## Calculated ionisation energy, mean nearest-neighbour distance, electron affinity and band gap of films that contain fluorine

For 8 films that contain fluorine, the table gives the ionisation energy, mean nearest-neighbour distance, electron affinity and band gap as calculated with PBEsol+D3(BJ) in SIESTA 5.4.2.

| crystal | crystal structure | film | ionisation energy (eV) | mean nearest-neighbour distance (Å) | electron affinity (eV) | band gap (eV) |
|---|---|---|---|---|---|---|
| SrF2(111) | fluorite | 6.7 Å | 7.364 | 2.457 | 0.4 | 6.96 |
| RbLaF4(11-20) | R-3m | 8.3 Å | 6.837 | 2.380 | 0.6 | 6.19 |
| LaOF(0001) | R-3m | 6.7 Å | 5.609 | 2.414 | 0.9 | 4.70 |
| LuOF(0001) | R-3m | 18.6 Å | 6.490 | 2.249 | 1.8 | 4.67 |
| LaAgF4(11-20) | R-3m | 4.1 Å | 6.689 | 2.212 | 3.0 | 3.73 |
| KSbF6(001) | Fm-3m | 4.5 Å | 9.120 | 2.009 | 4.2 | 4.89 |
| RbAgF2(001) | – | 11 Å, Ag at the surface | 6.262 | 2.477 | 4.5 | 1.81 |
| ZnHgF4(100) | Cmmm | 3.5 Å | 6.636 | 2.108 | 5.7 | 0.93 |

The band gap and the electron affinity tend to move in opposite directions across the table. The tendency does not hold for KSbF6(001) and LuOF(0001): the band gap of KSbF6(001) is larger (4.89 eV against 4.67 eV), but its electron affinity, 4.2 eV, is larger than that of LuOF(0001), 1.8 eV.